# Table of computed density, Young's modulus and mean nearest-neighbour distance for crystals of three elements

For 21 crystals of three elements, the table reports the density, Young's modulus and mean nearest-neighbour distance. All entries come from LDA calculations that we run in CP2K.

| crystal | structure | density (g/cm³) | Young's modulus (GPa) | mean nearest-neighbour distance (Å) |
|---|---|---|---|---|
| GaB2P3 | Imm2 | 3.716 | 260 | 2.0132 |
| Si5Ge2C | P-42m | 3.598 | 179 | 2.1178 |
| ScInN2 | P4/mmm | 6.668 | 316 | 2.2617 |
| TiMoS4 | Cm | 4.463 | 94 | 2.3789 |
| Ga4As3P | P-43m | 5.149 | 120 | 2.3882 |
| Si3Ge2Sn | P3m1 | 4.314 | 131 | 2.3962 |
| Al4AsP3 | Pm-3m | 3.537 | 125 | 2.5293 |
| TiCoBi | half-Heusler | 10.189 | 157 | 2.5567 |
| GaIn3Se4 | P3m1 | 5.568 | 39 | 2.5828 |
| Cd4TeSe3 | Pmm2 | 5.838 | 44 | 2.6376 |
| Cd2TeSe | R3m | 5.876 | 42 | 2.6605 |
| MoSnTe4 | P2/m | 7.228 | 59 | 2.7412 |
| In4SeS3 | Pm-3m | 5.977 | 48 | 2.8034 |
| YCu2Pb | Heusler | 9.947 | 92 | 2.8415 |
| Ge2TeSe | P4/mmm | 6.263 | 119 | 2.8564 |
| Sn3PbS4 | Pm-3m | 6.136 | 92 | 2.8600 |
| ScAgI4 | P2/m | 5.564 | 23 | 2.8631 |
| RbCdBr3 | cubic perovskite | 4.610 | 37 | 2.9246 |
| GeSnTe4 | P-3m1 | 6.864 | 37 | 2.9533 |
| La2GeI2 | R-3m | 5.655 | 37 | 3.1209 |
| SnPb3Te4 | Cmmm | 8.190 | 79 | 3.1521 |

With 316 GPa, ScInN2 reaches the highest Young's modulus of the set. ScAgI4 marks the other end with 23 GPa. A larger mean nearest-neighbour distance mostly goes with a lower Young's modulus in this set. One exception is Sn3PbS4: its mean nearest-neighbour distance is larger than that of GaIn3Se4 (2.8600 Å against 2.5828 Å), yet its Young's modulus is higher (92 GPa against 39 GPa). With almost equal mean nearest-neighbour distance, 2.5567 Å for TiCoBi and 2.5828 Å for GaIn3Se4, the two crystals still differ clearly in Young's modulus: 157 GPa against 39 GPa. We split the table into the 3 crystals that contain phosphorus and the others. Their mean Young's modulus is 168 GPa and 90 GPa, respectively.